The following table contains the gap between filled and empty levels and outward shift of the neighbours of 11 point defects in crystals that contain silicon. All values are calculated, using r2SCAN in the unnamed code.

| crystal | crystal structure | defect | gap between filled and empty levels (eV) | mean outward shift of neighbours (Å) |
|---|---|---|---|---|
| ZrSiC2 | R3m | Si vacancy, cell of 63 atoms | 0.069 | 0.47 |
| LuScSi2O7 | C2 | Si vacancy, cell of 32 atoms | 0.988 | 0.20 |
| Ge2SiN4 | Cc | Si vacancy, cell of 27 atoms | 0.652 | 0.15 |
| Mg2SiSnN4 | Pc | N vacancy (site 1 of 4), cell of 31 atoms | 0.625 | 0.10 |
| K2SiF6 | Fm-3m | K vacancy, cell of 35 atoms | 0.000 | 0.07 |
| SiGe9 | I-4 | Ge-on-Si antisite, cell of 40 atoms | 0.528 | 0.04 |
| Si4SnC5 | I-4m2 | C vacancy (site 1 of 3), cell of 49 atoms | 0.188 | 0.00 |
| SiGe | zinc blende | Si vacancy, cell of 53 atoms | 0.000 | -0.12 |
| SnSiO4 | Cmmm | O vacancy (4-fold site), cell of 23 atoms | 2.811 | -0.21 |
| Si2GeO6 | C2 | O vacancy (site 2 of 3), cell of 35 atoms | 5.422 | -0.28 |
| Si3Ge | P3m1 | Ge vacancy (site 3 of 4), cell of 47 atoms | 0.000 | -0.58 |

For these crystals, knowing the gap between filled and empty levels gives little indication of the outward shift of the neighbours. Averaged over the 3 crystals that contain oxygen, the gap between filled and empty levels is 3.074 eV. For the others the average is 0.258 eV.